The table below lists the minimum direct gaps of 12 crystals that contain rubidium, as calculated with HSE06@PBE in GPAW 26.7.0. These calculations start from structures relaxed in a preceding step with PBE. The mean atomic mass is not a calculated result. It follows directly from the chemical formula.

```
crystal               mean atomic mass (u)  minimum direct gap (eV)
RbSrLaTeO6 (F-43m)                    53.6                      4.9
CsRbICl (R3m)                         95.2                      4.7
Rb4PdPtF12 (R-3m)                     48.4                      3.8
Rb2Na2PBr (P4mm)                      54.6                      0.8
Cs4RbBr2Cl3 (P4/mmm)                  88.3                      5.5
RbAgO (I4/mmm)                        69.8                      2.9
RbCa4AsO3 (P-6m2)                     41.0                      2.4
Cs3RbCl4 (Cmmm)                       78.2                      6.2
RbLaZrHfO6 (Cm)                       59.0                      5.6
RbAuBr3 (C2/m)                       104.4                      1.4
RbClO3 (R3m)                          33.8                      7.0
Cs3Rb3Br2O2 (Fmmm)                    84.7                      1.7
```

The largest minimum direct gap in this set belongs to RbClO3 (7.0 eV), and the smallest minimum direct gap belongs to Rb2Na2PBr (0.8 eV). The values for mean atomic mass and minimum direct gap appear unrelated in this table. With mean atomic mass values of 53.6 u and 54.6 u, RbSrLaTeO6 and Rb2Na2PBr are close in this respect, but their minimum direct gap values of 4.9 eV and 0.8 eV set them clearly apart. If the crystals that contain chlorine are taken separately, their 4 values of minimum direct gap average 5.8 eV, whereas the others average 2.9 eV. These calculations leave open whether all the crystals can be made, since some of them have so far existed only on paper.